Listed below are the maximum zone-centre phonon frequency without LO shift, minimum optical phonon frequency and volume per atom of 10 crystals of space group C2/m, as obtained from calculations at the PBEsol level with VASP 6.6.1. The mean atomic mass given in the table is not a calculated quantity. It follows directly from the chemical formula.

| crystal | max. phonon at Γ, no LO shift (cm⁻¹) | min. optical phonon at Γ (cm⁻¹) | volume per atom (Å³) | mean atomic mass (u) |
|---|---|---|---|---|
| Mg5ZnO6 | 627.65 | 139 | 9.4 | 23.6 |
| Sc4InN5 | 594.10 | 128 | 11.5 | 36.5 |
| TaAs2 | 280.47 | 124 | 17.7 | 110.3 |
| Sc2GaInN4 | 622.40 | 114 | 11.1 | 41.3 |
| NiPd | 264.66 | 107 | 12.6 | 82.6 |
| Ba2LaTaO6 | 772.63 | 65 | 16.0 | 69.1 |
| ScInCu2O4 | 675.82 | 60 | 13.2 | 43.9 |
| SrHfRu4Si4 | 430.02 | 52 | 16.1 | 78.3 |
| ZnPb2O3 | 529.31 | 41 | 18.9 | 88.0 |
| YSc2AlN4 | 655.51 | -68 | 11.4 | 32.7 |

Of all entries, ZnPb2O3 has the largest volume per atom and Mg5ZnO6 the smallest volume per atom, at 18.9 Å³ and 9.4 Å³ respectively. A positive relation between mean atomic mass and volume per atom is apparent. Crystals whose mean atomic mass is higher generally have a larger volume per atom, though not in every case.

An exception is NiPd. Its mean atomic mass (82.6 u) is higher than that of Ba2LaTaO6 (69.1 u), yet its volume per atom, 12.6 Å³, is smaller than the 16.0 Å³ of Ba2LaTaO6. Taking separately the 3 crystals that contain nitrogen, one finds a mean volume per atom of 11.3 Å³ for them and of 14.8 Å³ for the rest. Where a phonon frequency in the table is listed as negative, it stands for an imaginary frequency, and the structure is accordingly not stable in this form.